### Calculated formation energy, density and lattice parameter a of crystals of space group P312

Here we compare 7 crystals of space group P312. For each one the table gives the formation energy, density and lattice parameter a. The values come from PBE calculations in ABINIT 10.8.3. PBE usually gives volumes slightly larger than measured ones. So its densities come out slightly too low.

```
crystal   formation energy (eV/atom)  density (g/cm³)   a (Å)
KAuSeO6                       -0.548              4.9  5.1073
CdMoSiO6                      -1.922              5.3  4.9699
HfCdMoO6                      -2.203              6.8  5.3201
PbSbAsO6                      -1.260              6.5  5.1902
Ta6CN2                        -0.847             15.3  5.3447
Ta6C2N                        -0.729             15.1  5.3791
CdMoSnO6                      -1.528              5.9  5.3373
```

Crystals with a larger lattice parameter a mostly have a higher density as well. An exception is KAuSeO6 against CdMoSiO6: KAuSeO6 has the larger lattice parameter a of the two (5.1073 Å against 4.9699 Å), yet its density of 4.9 g/cm³ is lower than that of CdMoSiO6 (5.3 g/cm³).